### Defect formation energy, outward shift of the neighbours and maximum shift of a host atom for a set of point defects in crystals that contain iridium

The defect formation energy, outward shift of the neighbours and maximum shift of a host atom listed here for 10 point defects in crystals that contain iridium are calculated values (PET-OMAD-S, UPET 0.3.1).

```
crystal     crystal structure                                                                              defect  defect formation energy (eV)  mean outward shift of neighbours (Å)  max. shift of a host atom (Å)
ZrTaIr2Si2             Pmn2_1                   Zr-on-Si antisite (next to 4 Ir, 2 Ta and 3 Zr), cell of 24 atoms                           3.7                                  0.11                          0.160
PtIrW2                   Pmm2                                    Pt-on-W antisite (site 2 of 2), cell of 32 atoms                           0.2                                  0.01                          0.026
Al2CuIr                  Pmmm                 Cu vacancy, −3% biaxial strain in the (100) plane, cell of 31 atoms                           0.4                                 -0.03                          0.064
AlIr                     P3m1  Ir vacancy (site 2 of 4), −3% biaxial strain in the (0001) plane, cell of 31 atoms                           0.7                                 -0.03                          0.129
Ir2RuWO8                 Cmmm                                                  W-on-Ir antisite, cell of 24 atoms                          -3.1                                 -0.03                          0.106
PtIrSi2                P2_1/m                                                        Pt vacancy, cell of 31 atoms                           2.5                                 -0.06                          0.215
HfIr3              Cu3Au type                                                 Ir-on-Hf antisite, cell of 32 atoms                           4.6                                 -0.06                          0.062
YIr2              cubic Laves                                                  Ir-on-Y antisite, cell of 24 atoms                           1.2                                 -0.07                          0.179
CaIr2             cubic Laves                                                 Ir-on-Ca antisite, cell of 24 atoms                           3.9                                 -0.08                          0.182
La8Pt5Ir                  I-4                                  Pt-on-La antisite (next to 3 Pt), cell of 28 atoms                           0.6                                 -0.75                          0.815
```

- The Zr-on-Si antisite in ZrTaIr2Si2 has the largest outward shift of the neighbours in the table (0.11 Å), and the Pt-on-La antisite in La8Pt5Ir has the smallest outward shift of the neighbours (-0.75 Å).
- On the whole, the outward shift of the neighbours is smaller for crystals whose maximum shift of a host atom is larger.
- Not every pair fits. Although the maximum shift of a host atom of the Zr-on-Si antisite in ZrTaIr2Si2 is larger than that of the Ir-on-Hf antisite in HfIr3 (0.160 Å, 0.062 Å), its outward shift of the neighbours, 0.11 Å, is larger than the -0.06 Å of the Ir-on-Hf antisite in HfIr3.

Reference for defect energies: neutral defects, atoms exchanged with the pure elements.